## Computed band gaps of selected crystals that contain oxygen

This table holds calculated band gaps for 9 crystals that contain oxygen. The calculations used mBJ as implemented in VASP 6.6.1. The structures used here were first relaxed with r2SCAN. The mean atomic mass is not a calculated result. It follows from the formula.

```json
[
  {"crystal": "LaTiNO2 (Pmma)", "band gap (eV)": 1.55, "mean atomic mass (u)": 46.6},
  {"crystal": "Sr4As2O (I4/mmm)", "band gap (eV)": 1.84, "mean atomic mass (u)": 73.8},
  {"crystal": "ZrHfGe2O6 (Pmm2)", "band gap (eV)": 2.16, "mean atomic mass (u)": 51.1},
  {"crystal": "BiVO4 (I4_1/a)", "band gap (eV)": 2.60, "mean atomic mass (u)": 54.0},
  {"crystal": "Sr2NbBiO6 (I4/m)", "band gap (eV)": 2.69, "mean atomic mass (u)": 57.3},
  {"crystal": "SrPbO3 (P6_3mc)", "band gap (eV)": 2.93, "mean atomic mass (u)": 68.6},
  {"crystal": "LaLuMgO4 (I4mm)", "band gap (eV)": 4.31, "mean atomic mass (u)": 57.5},
  {"crystal": "Hf3TiO8 (P-43m)", "band gap (eV)": 4.52, "mean atomic mass (u)": 59.3},
  {"crystal": "AlGaO3 (R3c)", "band gap (eV)": 5.95, "mean atomic mass (u)": 28.9}
]
```

Range of the band gap: from 1.55 eV for LaTiNO2 to 5.95 eV for AlGaO3. The mean atomic mass and the band gap show no consistent connection here.